Results for crystals with the rock-salt structure: band gaps

Values of band gaps for 7 crystals with the rock-salt structure are given below. They were calculated with GPAW at the PBE+D3(BJ) level. Before these calculations, all structures had been relaxed with PBEsol. The mean atomic mass is not a calculated result. It follows from the formula.

| crystal | mean atomic mass (u) | band gap (eV) |
|---|---|---|
| SiC | 20.0 | 0.000 |
| AlN | 20.5 | 4.572 |
| CdO | 64.2 | 0.000 |
| LiI | 66.9 | 4.422 |
| SrSe | 83.3 | 2.157 |
| BaTe | 132.5 | 1.491 |
| HgTe | 164.1 | 0.000 |

Knowing the band gap of a crystal here says little about its mean atomic mass.